Lattice parameter b and volume per atom of crystals of space group P-1 that contain chlorine

Calculated values of lattice parameter b and volume per atom for 6 crystals of space group P-1 that contain chlorine follow. All runs used HSE06+D3 in VASP.

```
crystal          b (Å)  volume per atom (Å³)
ZnH14C14N2Cl2O  9.0895                 10.84
HgH14C14N2Cl2O  9.2433                 11.20
CdH14C14N2Cl2O  9.2520                 11.23
PdH12C12N2Cl4   7.1373                 11.76
P2H2C9S2Cl2     8.7935                 16.01
GaHgCl4         6.7244                 29.39
```

The largest lattice parameter b belongs to CdH14C14N2Cl2O, the smallest to GaHgCl4. Crystals with a larger volume per atom mostly have a smaller lattice parameter b. Compare CdH14C14N2Cl2O and ZnH14C14N2Cl2O: the volume per atom is 11.23 Å³ against 10.84 Å³, the lattice parameter b 9.2520 Å against 9.0895 Å, so CdH14C14N2Cl2O combines a larger volume per atom with a lattice parameter b that is larger. Moving one element down its group gives ZnH14C14N2Cl2O 9.0895 Å, CdH14C14N2Cl2O 9.2520 Å, HgH14C14N2Cl2O 9.2433 Å. The lattice parameter b changes direction along the way. Mean lattice parameter b: 9.1949 Å for the 3 crystals that contain oxygen, 7.5517 Å for the rest.